In this section we turn to 14 films with (0001) faces, whose density of states near the Fermi level, surface energy and work function were calculated with PBEsol using VASP and are set out in the table below.

| crystal | crystal structure | film | DOS within 0.2 eV of the Fermi level (states/eV per atom) | surface energy (J/m²) | work function (eV) |
|---|---|---|---|---|---|
| Sb(0001) | R-3m | 11.0 Å | 0.077 | 0.288 | 4.40 |
| Li2AgP(0001) | P6_3/mmc | 11.4 Å | 0.086 | 0.493 | 1.94 |
| Ag(0001) | P6_3/mmc | 16.3 Å | 0.291 | 1.001 | 4.66 |
| Al3Ni2(0001) | R-3m | 9.9 Å | 0.464 | 1.187 | 4.34 |
| Mg3Sn(0001) | P6_3/mmc | 7.8 Å | 0.591 | 0.566 | 3.66 |
| CrSn2(0001) | P6_222 | 12.4 Å | 0.783 | 0.593 | 4.19 |
| Re(0001) | hcp | 11.1 Å | 0.827 | 3.048 | 5.04 |
| NbSi2(0001) | P6_422 | 6.6 Å | 0.887 | 2.508 | 4.14 |
| SnPb3(0001) | P6_3/mmc | 8.5 Å | 0.908 | 0.489 | 3.96 |
| Ti(0001) | P6/mmm | 12.1 Å | 0.974 | 2.037 | 3.38 |
| Ti2O3(0001) | R-3c | 9.3 Å | 1.008 | 1.840 | 3.18 |
| Ru3W(0001) | P6_3/mmc | 6.5 Å | 1.089 | 2.927 | 4.96 |
| GaRu3(0001) | P6_3/mmc | 4.3 Å | 1.142 | 1.928 | 4.91 |
| TaNb2Ru9(0001) | P-3m1 | 6.7 Å | 1.284 | 2.681 | 4.82 |

The highest surface energy in the table belongs to Re(0001) and the lowest to Sb(0001), the two values being 3.048 J/m² and 0.288 J/m². A tendency can be seen between the two properties, in that a higher density of states near the Fermi level usually comes with a higher surface energy. The tendency does not hold everywhere. Compared with Al3Ni2(0001), SnPb3(0001) has the higher density of states near the Fermi level (0.908 states/eV per atom against 0.464 states/eV per atom) but a surface energy that is lower, 0.489 J/m² against 1.187 J/m². Another departure occurs between GaRu3(0001) and Re(0001). Here GaRu3(0001) combines the higher density of states near the Fermi level, 1.142 states/eV per atom as against 0.827 states/eV per atom, with a surface energy of 1.928 J/m² that is lower than that of Re(0001) (3.048 J/m²). A mean surface energy of 0.549 J/m² is found for the 3 crystals that contain tin, and of 1.813 J/m² for the rest.